# Minimum optical phonon frequency and longitudinal speed of sound across crystals of space group R-3m

The values below are calculated with PET-OMat-S+D3(BJ) in UPET 0.3.1 and cover the minimum optical phonon frequency and longitudinal speed of sound of 8 crystals of space group R-3m.

| crystal | min. optical phonon at Γ (cm⁻¹) | longitudinal speed of sound (km/s) |
|---|---|---|
| CsPt2Te3 | 37 | 2.3 |
| AlInCu2O4 | 44 | 5.9 |
| TaVO4 | 79 | 7.1 |
| YInN2 | 85 | 6.4 |
| Hf3Si3N8 | 108 | 6.5 |
| Ti3Si3N8 | 116 | 9.5 |
| Zr3Si3N8 | 120 | 7.7 |
| MgGeN2 | 215 | 8.4 |

Of all crystals listed, MgGeN2 shows the highest minimum optical phonon frequency, at 215 cm⁻¹, while CsPt2Te3 shows the lowest, at 37 cm⁻¹. Crystals with a higher longitudinal speed of sound tend to have a higher minimum optical phonon frequency as well, although the trend is not strict. Compared with YInN2, TaVO4 has a higher longitudinal speed of sound (7.1 km/s against 6.4 km/s) but a lower minimum optical phonon frequency (79 cm⁻¹ against 85 cm⁻¹), contrary to the trend.